Calculations with rVV10 in the unnamed code yielded the gap between filled and empty levels and maximum atomic spin moment of 10 point defects in crystals that contain sulfur, which are listed below.

| crystal | crystal structure | defect | gap between filled and empty levels (eV) | max. spin moment of an atom (μB) |
|---|---|---|---|---|
| SiS2 | Ibam | V-doped, cell of 36 atoms | 0.69 | 0.89 |
| ZrS3 | P2_1/m | 25% V, +2% biaxial strain in the (001) plane | 0.65 | 1.06 |
| Sb2S3 | Pnma | Si-doped, cell of 40 atoms | 0.45 | 0.23 |
| P2S7 | P-1 | P vacancy (site 1 of 2), cell of 35 atoms | 0.44 | 0.29 |
| Sn2SeS | Pmn2_1 | 12.5% Al | 0.17 | 0.19 |
| HfS2 | CdI2 type | Au-doped, cell of 27 atoms | 0.16 | 0.22 |
| As2S3 | P2_1/c | Cd-doped, cell of 40 atoms | 0.12 | 0.26 |
| SnS2 | CdI2 type | Cu-doped, cell of 27 atoms | 0.00 | 0.21 |
| CrPS4 | C2/m | Cr vacancy, cell of 35 atoms | 0.00 | 2.53 |
| GeS2 | P4_2/nmc | Fe-doped, cell of 24 atoms | 0.00 | 1.46 |

In the present data, the maximum atomic spin moment gives no reliable indication of the gap between filled and empty levels.